Table: maximum lasting d-shell moment, band gap and maximum instantaneous d-shell moment of crystals that contain magnesium

For 10 crystals that contain magnesium, we calculated the maximum lasting d-shell moment, band gap and maximum instantaneous d-shell moment with PBEsol+DMFT, using w2dynamics 1.1.5 on the bands of Quantum ESPRESSO 7.5. The results are collected in the following table. The atomic positions and cell shapes were relaxed with PBEsol first. The DMFT results are for the paramagnetic state at 600 K. The column with the mean atomic mass needs no calculation, since the formula alone determines it.

```
crystal,structure,max. lasting moment of a d shell (μB),band gap (eV),mean atomic mass (u),max. instantaneous moment of a d shell (μB)
Mg2VO3,C2/m,2.870,2.9,24.6,3.0
MgTiN2,I-42d,0.000,3.2,25.0,1.4
MgVO2,C2/m,2.859,2.3,26.8,2.9
Mg2NbO3,P-3m1,0.084,0.0,31.6,1.5
MgVS2,C2/m,2.922,1.9,34.8,3.0
MgMn2Co,F-43m,3.195,0.0,48.3,3.4
Mg2NiTe3,P6_322,0.373,0.0,81.7,1.0
MgTiGaIr,F-43m,0.000,1.0,83.5,1.6
MgNi2Te3,P6_322,0.199,0.0,87.4,1.0
MgNi5Te6,P-31m,0.173,0.0,90.3,1.0
```

Splitting the table helps here: the 3 crystals that contain vanadium have an average band gap of 2.4 eV, the other crystals one of 0.6 eV. In most cases, the crystal with the higher mean atomic mass has the smaller band gap. An exception: MgTiGaIr has a mean atomic mass of 83.5 u and Mg2NbO3 one of 31.6 u, so the mean atomic mass of MgTiGaIr is higher. Even so, the band gap of MgTiGaIr (1.0 eV) is larger than that of Mg2NbO3 (0.0 eV).